**Change in volume per atom and distance to the site's neighbours computed for platinum-doped crystals**

For 18 platinum-doped crystals I have put together the change in volume per atom and distance to the site's neighbours below. None of these numbers are measured. They come from PET-OMat-S calculations run in UPET 0.3.1.

```
crystal    crystal structure                      defect  change in volume (%)  mean distance to neighbours (Å)
CoNiSi3Ge                R3m  Pt-doped, cell of 24 atoms                   2.7                           2.4872
TiCoMo                  Ima2  Pt-doped, cell of 24 atoms                   2.2                           2.6095
Fe7Co                  Im-3m  Pt-doped, cell of 32 atoms                   2.1                           2.5491
ThNi2            cubic Laves  Pt-doped, cell of 24 atoms                   1.6                           2.6568
ZrFe2            cubic Laves  Pt-doped, cell of 24 atoms                   1.3                           2.5798
AlCo                 WC type  Pt-doped, cell of 36 atoms                   1.3                           2.6637
HfNi5                  F-43m  Pt-doped, cell of 24 atoms                   1.2                           2.8175
AlRh               CsCl type  Pt-doped, cell of 32 atoms                   0.6                           2.6320
Ti3Ir                  Pm-3n  Pt-doped, cell of 32 atoms                   0.2                           2.8215
InPd3                 I4/mmm  Pt-doped, cell of 32 atoms                   0.1                           2.8570
SrPd2Ge2              I4/mmm  Pt-doped, cell of 25 atoms                   0.0                           2.5347
MnPd               CsCl type  Pt-doped, cell of 32 atoms                   0.0                           2.7835
NaPd3                 I4/mmm  Pt-doped, cell of 32 atoms                  −0.1                           2.8343
PdAs2                   Pa-3  Pt-doped, cell of 24 atoms                  −0.1                           2.5306
Ge                   diamond  Pt-doped, cell of 32 atoms                  −0.1                           2.4424
CdSiP2                 I-42d  Pt-doped, cell of 40 atoms                  −1.4                           2.3669
PbSe               rock salt  Pt-doped, cell of 32 atoms                  −2.8                           2.6893
PbTe               rock salt  Pt-doped, cell of 32 atoms                  −3.0                           2.8696
```

Pt-doped CoNiSi3Ge has the largest change in volume per atom in the table, at 2.7 %. The smallest change in volume per atom belongs to Pt-doped PbTe, at −3.0 %. There is no clear pattern linking the distance to the site's neighbours to the change in volume per atom in these data. Averaged over the 4 crystals that contain cobalt, the change in volume per atom is 2.1 %. For the remaining crystals the mean is −0.2 %.